This table holds calculated values of the formation energy and band gap for 15 crystals of space group R3 that contain oxygen, obtained with PBE in VASP. Measured band gaps are usually larger than those that PBE gives.

| crystal | formation energy (eV/atom) | band gap (eV) |
|---|---|---|
| LaRuBi2O6 | −1.539 | 0.000 |
| LaRu2BiO6 | −1.535 | 0.000 |
| TiFe2BiO6 | −1.675 | 0.000 |
| TiIn3O6 | −1.858 | 0.000 |
| Co3PO4F3 | −1.456 | 0.342 |
| Cd2SiSnO6 | −1.595 | 0.723 |
| Na2Ta2S3O3 | −1.635 | 1.172 |
| TiAg2WO6 | −1.739 | 1.766 |
| CrAl3O6 | −2.738 | 2.390 |
| GdGa3O6 | −2.171 | 2.434 |
| YAlGa2O6 | −2.492 | 3.354 |
| LaSc2GaO6 | −3.052 | 4.272 |
| Sc3AlO6 | −3.359 | 4.314 |
| Lu2ScAlO6 | −3.412 | 4.726 |
| ScAl3O6 | −3.103 | 5.086 |

Crystals with a higher formation energy tend to have a smaller band gap, though the relation is not strict. The tendency does not hold for Cd2SiSnO6 and TiIn3O6. With −1.595 eV/atom against −1.858 eV/atom, Cd2SiSnO6 has the higher formation energy, yet its band gap is larger: 0.723 eV against 0.000 eV. For the crystals that contain scandium, 4 in number, the mean band gap is 4.599 eV, while the remaining crystals average 1.107 eV.